Calculated mean nearest-neighbour distance and band gap for crystals of space group P2_1/c

Take 8 crystals of space group P2_1/c. Their mean nearest-neighbour distance and band gap were worked out with r2SCAN+D3(BJ) in VASP, and that is what the table shows.

| crystal | mean nearest-neighbour distance (Å) | band gap (eV) |
|---|---|---|
| AuTeI | 2.665 | 1.11 |
| Te3Cl2 | 2.587 | 1.54 |
| CuTe2I | 2.557 | 0.90 |
| CdH6C2 | 1.209 | 4.09 |
| Se3Cl2 | 2.302 | 1.83 |
| S3Cl2 | 2.095 | 1.98 |
| GeSe2 | 2.364 | 1.54 |
| SbTeI | 2.907 | 1.14 |

On the whole, the larger the mean nearest-neighbour distance, the smaller the band gap, as a rule rather than without fail. Compare SbTeI with CuTe2I. The mean nearest-neighbour distance is larger for SbTeI (2.907 Å against 2.557 Å), but the band gap of SbTeI is larger (1.14 eV against 0.90 eV). In S3Cl2 1.98 eV, Se3Cl2 1.83 eV, Te3Cl2 1.54 eV, one element steps down its group while the rest stay put, and each step lowers the band gap.